## Band gap and formation energy of crystals of space group R3m

The table lists the band gap and formation energy of 11 crystals of space group R3m, calculated with PBEsol in Quantum ESPRESSO 7.5.

| crystal | band gap (eV) | formation energy (eV/atom) |
|---|---|---|
| Si4Ge7Sn3 | 0.00 | 0.080 |
| GaIn4Sb2As3 | 0.00 | -0.144 |
| In7P3N4 | 0.00 | 0.048 |
| ZnIn4As4S | 0.00 | -0.264 |
| GaIn4As5 | 0.00 | -0.202 |
| Al7Sb2As2P3 | 0.26 | -0.352 |
| Pb4Te3Se | 0.32 | -0.185 |
| AgSbS2 | 0.37 | -0.146 |
| MgZn3Se2S2 | 1.54 | -0.878 |
| Mg4Zn3O7 | 2.34 | -2.177 |
| CsLiTa2O6 | 2.70 | -2.575 |

As a rule, a higher formation energy goes with a smaller band gap, though not in every case. AgSbS2 and ZnIn4As4S run against this tendency. Although the formation energy of AgSbS2 is higher, -0.146 eV/atom as against -0.264 eV/atom, its band gap (0.37 eV) is larger than that of ZnIn4As4S (0.00 eV). Averaged over the 4 crystals that contain indium, the band gap is 0.00 eV, compared with 1.08 eV for the rest.